Calculations with HSE06 in the unnamed code were carried out for 11 crystals with the rock-salt structure. The table gives the resulting Fermi velocity, density of states near the Fermi level and lattice parameter a. The mean atomic mass is obtained from the composition and does not depend on the calculations.

| crystal | mean Fermi velocity (×10⁵ m/s) | DOS within 0.2 eV of the Fermi level (states/eV per atom) | a (Å) | mean atomic mass (u) |
|---|---|---|---|---|
| ZrS | 9.17 | 0.535 | 5.1912 | 62 |
| SnSb | 15.43 | 0.361 | 6.1133 | 120 |
| TaO | 9.74 | 0.507 | 4.4448 | 98 |
| GaTe | 12.28 | 0.365 | 5.8503 | 99 |
| GaSe | 10.27 | 0.387 | 5.4703 | 74 |
| ZrN | 11.88 | 0.283 | 4.5623 | 53 |
| GaP | 8.66 | 0.466 | 5.1148 | 50 |
| GaSb | 12.46 | 0.508 | 5.7383 | 96 |
| ZnSe | 3.96 | 0.153 | 5.3318 | 72 |
| GaAs | 9.98 | 0.488 | 5.3277 | 72 |
| GaS | 9.19 | 0.376 | 5.2165 | 51 |

Of the crystals in the table, SnSb has the highest Fermi velocity at 15.43 ×10⁵ m/s, and ZnSe the lowest at 3.96 ×10⁵ m/s. In general, the Fermi velocity is higher where the mean atomic mass is higher, with some exceptions. Not every pair follows the trend, however. TaO has a higher mean atomic mass than ZrN, with 98 u compared with 53 u, but its Fermi velocity of 9.74 ×10⁵ m/s is lower than the 11.88 ×10⁵ m/s of ZrN. Another exception is found for ZnSe and GaS. Although ZnSe has the higher mean atomic mass, at 72 u against 51 u, its Fermi velocity of 3.96 ×10⁵ m/s is lower than the 9.19 ×10⁵ m/s obtained for GaS. Along the series GaS 9.19 ×10⁵ m/s, GaSe 10.27 ×10⁵ m/s, GaTe 12.28 ×10⁵ m/s, in which a single element is exchanged for the one below it in its group, the Fermi velocity becomes larger at each step.